Crystals of space group C2/c: calculated density and volume per atom

Listed here are 11 crystals of space group C2/c together with their density and volume per atom, as calculated in UPET at the PET-OMAD-S+D3(BJ) level. The mean atomic mass given for each crystal follows from its formula alone.

| crystal | density (g/cm³) | mean atomic mass (u) | volume per atom (Å³) |
|---|---|---|---|
| CO2 | 3.195 | 14.67 | 7.624 |
| MgC2 | 2.310 | 16.11 | 11.581 |
| FeC5O5 | 1.916 | 17.81 | 15.432 |
| Mg3Al2N4 | 3.211 | 20.32 | 10.508 |
| CaC2 | 2.356 | 21.37 | 15.058 |
| FeO4 | 3.140 | 23.97 | 12.676 |
| Zn3Al2N4 | 4.182 | 34.01 | 13.505 |
| CaGa4O7 | 4.484 | 35.91 | 13.299 |
| SrC2 | 3.423 | 37.21 | 18.053 |
| SbO2 | 6.864 | 51.25 | 12.399 |
| BaS2 | 4.096 | 67.15 | 27.225 |

The density is highest for SbO2, at 6.864 g/cm³, and lowest for FeC5O5, at 1.916 g/cm³. Where the mean atomic mass is higher, the density is usually higher too, although the relation is not strict. FeC5O5 and CO2 run against this trend. The mean atomic mass of FeC5O5 is higher (17.81 u versus 14.67 u), while its density is lower (1.916 g/cm³ versus 3.195 g/cm³). More room per atom, 15.432 Å³ against 7.624 Å³, explains why FeC5O5 is less dense than CO2 although its atoms are heavier. Density being mean atomic mass divided by volume per atom, the volume wins out here. FeO4 and Mg3Al2N4 also run against the trend: FeO4 has the higher mean atomic mass (23.97 u against 20.32 u), yet its density of 3.140 g/cm³ is lower than that of Mg3Al2N4 (3.211 g/cm³). Going down the group for one element, as in MgC2 2.310 g/cm³, CaC2 2.356 g/cm³, SrC2 3.423 g/cm³, the density grows with each step.